Calculations with PBEsol in VASP yield the substitution energy, change in volume per atom and distance to the site's neighbours of 8 ruthenium-doped crystals that contain aluminium, which the table collects.

\begin{tabular}{lrrrrr}
\hline
crystal & crystal structure & defect & substitution energy (eV) & change in volume (\%) & mean distance to neighbours (Å) \\
\hline
AlCo & R-3m & Ru-doped, cell of 32 atoms & -0.077 & 0.901 & 2.608 \\
Al3Ir & Cu3Au type & Ru-doped, cell of 32 atoms & 0.535 & -0.099 & 2.710 \\
AlNi & CsCl type & Ru-doped, cell of 32 atoms & 0.019 & 0.980 & 2.520 \\
Al2CoNi & P4/mmm & Ru-doped, cell of 32 atoms & -0.196 & 1.137 & 2.496 \\
MnAl6 & Cmcm & Ru-doped, cell of 28 atoms & -1.069 & 0.885 & 2.583 \\
Al4CuIr & I422 & Ru-doped, cell of 24 atoms & 0.686 & -0.128 & 2.545 \\
Al4RhIr & P4/mmm & Ru-doped, cell of 24 atoms & 0.509 & -0.010 & 2.583 \\
Al4CuPt & I422 & Ru-doped, cell of 24 atoms & 0.920 & -0.538 & 2.543 \\
\hline
\end{tabular}

Crystals with a larger change in volume per atom tend to have a lower substitution energy, though not without exception. The tendency does not hold for Ru-doped AlNi and Ru-doped MnAl6. Although Ru-doped AlNi has a larger change in volume per atom (0.980 %, compared with 0.885 %), its substitution energy is higher: 0.019 eV against -1.069 eV.

A mean substitution energy of 0.577 eV is found for the 3 crystals that contain iridium, compared with -0.081 eV for the rest. For Ru-doped AlCo and Ru-doped MnAl6, the change in volume per atom is almost the same (0.901 % and 0.885 %), while the substitution energy is -0.077 eV for the first and -1.069 eV for the second. The substitution energy ranges from -1.069 eV for Ru-doped MnAl6 to 0.920 eV for Ru-doped Al4CuPt.

The defect energies apply to neutral defects, with atoms exchanged with the pure elements.